This entry collects maximum zone-centre phonon frequency without LO shift and elastic constant C33 of 7 crystals of space group P-4m2, each obtained with LDA in Quantum ESPRESSO.

```
crystal     max. phonon at Γ, no LO shift (cm⁻¹)  C33 (GPa)
B2PN                                      923.20        525
Al2PN                                     546.27        169
ZnCd2HgTe4                                180.93         63
ScInN2                                    604.09        175
GaBP2                                     684.01        238
ZrNbO4                                    660.69        356
ZnCd2HgS4                                 307.51         91
```

Crystals with a higher elastic constant C33 mostly have a higher maximum zone-centre phonon frequency without LO shift as well, though not without exception. ZrNbO4 and GaBP2 go against this tendency: ZrNbO4 has the higher elastic constant C33 (356 GPa against 238 GPa), yet its maximum zone-centre phonon frequency without LO shift is lower (660.69 cm⁻¹ against 684.01 cm⁻¹). The 3 crystals that contain phosphorus have a mean maximum zone-centre phonon frequency without LO shift of 717.83 cm⁻¹, the others one of 438.31 cm⁻¹. The maximum zone-centre phonon frequency without LO shift of B2PN, 923.20 cm⁻¹, is the highest maximum zone-centre phonon frequency without LO shift listed, while that of ZnCd2HgTe4, 180.93 cm⁻¹, is the lowest maximum zone-centre phonon frequency without LO shift.